Crystals of three elements: band gaps

For 8 crystals of three elements, I calculated band gaps with G0W0@PBE in VASP, and the table collects them. For the structures themselves, a prior relaxation with PBEsol was used. Unlike the other columns, the mean atomic mass follows from the formula alone.

| crystal | band gap (eV) | mean atomic mass (u) |
|---|---|---|
| Ga3InAs4 (P-43m) | 0.9 | 78.0 |
| KAgBr2 (P4/mmm) | 2.5 | 76.7 |
| K4Br3Cl (Im-3m) | 6.7 | 53.9 |
| Mg2TeS (P4/mmm) | 1.8 | 52.1 |
| AlB2As3 (I-4m2) | 1.2 | 45.6 |
| SrZrO3 (R3m) | 5.1 | 45.4 |
| Y3AlN4 (P-43m) | 1.5 | 43.7 |
| AgNO3 (R-3c) | 3.4 | 34.0 |

No clear trend links band gap to mean atomic mass in this set. The largest band gap in the table belongs to K4Br3Cl at 6.7 eV, and the smallest to Ga3InAs4 at 0.9 eV.